### Table of band gap and ionisation energy for films that contain tin

Calculations with PBEsol in GPAW 26.7.0 gave the band gap and ionisation energy of 10 films that contain tin. These values are collected in the table.

| crystal | crystal structure | film | band gap (eV) | ionisation energy (eV) |
|---|---|---|---|---|
| GeSn(110) | zinc blende | 4.3 Å, H-capped | 1.49 | 4.881 |
| HfSnS4(100) | P2_1 | 12.4 Å | 0.55 | 6.490 |
| GeSnPbC(11-20) | R3m | 8.1 Å | 0.28 | 4.260 |
| Sn2TeS(11-20) | R-3m | 4.3 Å | 1.10 | 4.795 |
| SiGe2Sn(10-10) | P6_3mc | 7.1 Å, H-capped | 0.69 | 4.493 |
| SnS(010) | Pnma | 10.0 Å | 0.77 | 4.998 |
| Sn3Te2Se(11-20) | P-3m1 | 8.7 Å | 0.44 | 4.498 |
| Cs2SnF6(11-20) | P-3m1 | 6.3 Å | 5.50 | 7.702 |
| SnO2(100) | rutile | 4.8 Å | 1.88 | 8.065 |
| GeSnO4(010) | Cmmm | 16.4 Å | 0.85 | 7.332 |

Crystals with a larger band gap mostly have a higher ionisation energy as well. Sn2TeS(11-20) is an exception. Its band gap is larger than that of HfSnS4(100), 1.10 eV against 0.55 eV. Yet its ionisation energy is lower, 4.795 eV against 6.490 eV. In band gap, Cs2SnF6(11-20) leads the table with 5.50 eV. GeSnPbC(11-20) comes last with 0.28 eV.